# Calculated volume per atom and density of crystals of space group R3m

Using UPET 0.3.1 with PET-MAD-S 1.6, volume per atom and density were computed for 13 crystals of space group R3m, and these values make up the table below. Keep in mind that the mean atomic mass follows from the formula alone.

```json
[
  {"crystal": "AlGaBiSb", "volume per atom (Å³)": 30.720, "mean atomic mass (u)": 107, "density (g/cm³)": 5.776},
  {"crystal": "AlCdSbTe", "volume per atom (Å³)": 32.096, "mean atomic mass (u)": 97, "density (g/cm³)": 5.028},
  {"crystal": "Ge2PbC", "volume per atom (Å³)": 20.957, "mean atomic mass (u)": 91, "density (g/cm³)": 7.220},
  {"crystal": "SiSn3C", "volume per atom (Å³)": 23.260, "mean atomic mass (u)": 79, "density (g/cm³)": 5.657},
  {"crystal": "HfNbCN", "volume per atom (Å³)": 11.562, "mean atomic mass (u)": 74, "density (g/cm³)": 10.679},
  {"crystal": "Si4Ge4PbC", "volume per atom (Å³)": 20.965, "mean atomic mass (u)": 62, "density (g/cm³)": 4.927},
  {"crystal": "ZrGe2SnO6", "volume per atom (Å³)": 14.042, "mean atomic mass (u)": 45, "density (g/cm³)": 5.336},
  {"crystal": "BaSrTi2O6", "volume per atom (Å³)": 12.500, "mean atomic mass (u)": 42, "density (g/cm³)": 5.535},
  {"crystal": "InBN2", "volume per atom (Å³)": 10.543, "mean atomic mass (u)": 38, "density (g/cm³)": 6.050},
  {"crystal": "Ga3AlN4", "volume per atom (Å³)": 11.139, "mean atomic mass (u)": 37, "density (g/cm³)": 5.444},
  {"crystal": "LiSiGe", "volume per atom (Å³)": 19.416, "mean atomic mass (u)": 36, "density (g/cm³)": 3.069},
  {"crystal": "ScZnGaO4", "volume per atom (Å³)": 11.266, "mean atomic mass (u)": 35, "density (g/cm³)": 5.139},
  {"crystal": "Si4Ge3SnC8", "volume per atom (Å³)": 11.658, "mean atomic mass (u)": 34, "density (g/cm³)": 4.852}
]
```

The volume per atom ranges from 10.543 Å³ for InBN2 up to 32.096 Å³ for AlCdSbTe. Mean atomic mass and volume per atom tend to move together here, a higher mean atomic mass mostly coming with a larger volume per atom. Against the tendency, HfNbCN combines a higher mean atomic mass than LiSiGe (74 u against 36 u) with a volume per atom that is smaller (11.562 Å³ against 19.416 Å³).